# The elastic constant C11 and Young's modulus of crystals that contain germanium

Here we compare 16 crystals that contain germanium. For each, the table gives the elastic constant C11 and Young's modulus. These were calculated with PET-MAD-S 1.6, using UPET 0.3.1.

```
crystal	C11 (GPa)	Young's modulus (GPa)
Ge5Pb3 (P3m1)	59.31	17
MgCu2GeTe4 (I-4)	63.32	50
GeSn4Te5 (R-3m)	67.87	57
Ta3SiGe4 (P-43m)	83.81	6
Ge3Pb (P3m1)	87.04	66
Ge2Sn2Se3S (R-3m)	93.15	78
Mg2Ge (antifluorite)	119.25	107
Si4Ge5Sn (I-4)	120.48	107
Si4Ge2SnC (P3m1)	126.34	110
Ge7C (P-43m)	133.69	129
YAgGe (P-62m)	139.56	123
SiGe (R-3m)	149.11	118
Ti4ZnGeC2 (P-6m2)	266.24	210
TaGe2 (P6_222)	269.29	270
TaGe (I4_1md)	285.14	277
HfSi4GeN8 (R3m)	538.44	456
```

Crystals with a higher Young's modulus mostly have a higher elastic constant C11 as well. This is a tendency, not a strict rule. MgCu2GeTe4 and Ta3SiGe4 do not fit the tendency. MgCu2GeTe4 has a higher Young's modulus (50 GPa, against 6 GPa for Ta3SiGe4). Its elastic constant C11 is lower all the same (63.32 GPa, against 83.81 GPa).

Likewise, compare Ge7C with SiGe. The Young's modulus of Ge7C is 129 GPa, and that of SiGe is 118 GPa. The higher Young's modulus belongs to Ge7C. The elastic constant C11 of Ge7C is nevertheless lower, with 133.69 GPa against 149.11 GPa. HfSi4GeN8 has the highest elastic constant C11 here, 538.44 GPa. Ge5Pb3 has the lowest, 59.31 GPa.